Crystals that contain scandium and their birefringence and minimum optical phonon frequency

The table lists 11 crystals that contain scandium together with their birefringence and minimum optical phonon frequency, as calculated with PBEsol in VASP.

| crystal | structure | birefringence, extraordinary less ordinary index | min. optical phonon at Γ (cm⁻¹) |
|---|---|---|---|
| Y2ScAlO6 | R-3 | -0.130 | 119.6 |
| NaScO2 | R-3m | -0.282 | 167.9 |
| YScN2 | R3m | -0.023 | 112.0 |
| Sc2CuAgO4 | P-6m2 | -0.133 | 49.9 |
| Na2ScH4ClO4 | P4/nmm | -0.038 | 66.7 |
| ScInO3 | R3c | -0.069 | 140.8 |
| Li2ScInO4 | I-4m2 | -0.007 | 129.9 |
| ScTaO4 | I-4m2 | -0.086 | 108.9 |
| Cs2NaScCl6 | Fm-3m | 0.000 | 34.1 |
| ScAl2GaO6 | P-3m1 | -0.095 | 114.0 |
| ScAl2GaN4 | I-4 | -0.017 | 226.7 |

Across these crystals, the minimum optical phonon frequency does not follow the birefringence in any obvious direction. For the 8 crystals that contain oxygen, the birefringence comes to -0.105 on average, against -0.013 for the remaining ones.